**Minimum direct gap, surface energy, ionisation energy and electron affinity of films that contain nitrogen**

Each row of the table is one of 6 films that contain nitrogen, and the columns give the minimum direct gap, surface energy, ionisation energy and electron affinity. All values come from calculations with PBE, run in VASP.

| crystal | crystal structure | film | minimum direct gap (eV) | surface energy (J/m²) | ionisation energy (eV) | electron affinity (eV) |
|---|---|---|---|---|---|---|
| Y2ScAlN4(11-20) | R-3m | 8.2 Å | 0.485 | 2.1 | 3.01 | 2.530 |
| YSc2AlN4(010) | C2/m | 4.8 Å | 0.551 | 2.3 | 3.42 | 2.882 |
| In3AsPN(010) | Cm | 6.1 Å | 0.876 | 0.6 | 5.05 | 4.346 |
| ScAl2Ga3N6(10-10) | P31m | 4.9 Å | 1.651 | 1.9 | 5.70 | 4.051 |
| AlN(11-20) | wurtzite | 11.0 Å | 2.930 | 2.2 | 5.79 | 2.856 |
| LiNO2(110) | Imm2 | 13.9 Å | 2.067 | 0.1 | 6.26 | 4.210 |

- Crystals with a higher surface energy mostly have a smaller electron affinity, though not in every case.
- Not every pair follows the trend. YSc2AlN4(010), whose surface energy is higher than that of Y2ScAlN4(11-20) (2.3 J/m² versus 2.1 J/m²), has an electron affinity of 2.882 eV, which is larger than the 2.530 eV found for Y2ScAlN4(11-20).
- The highest surface energy in the table belongs to YSc2AlN4(010), at 2.3 J/m². The lowest belongs to LiNO2(110), at 0.1 J/m².
- Averaged over the 3 crystals that contain scandium, the surface energy is 2.1 J/m². For the remaining crystals the mean is 1.0 J/m².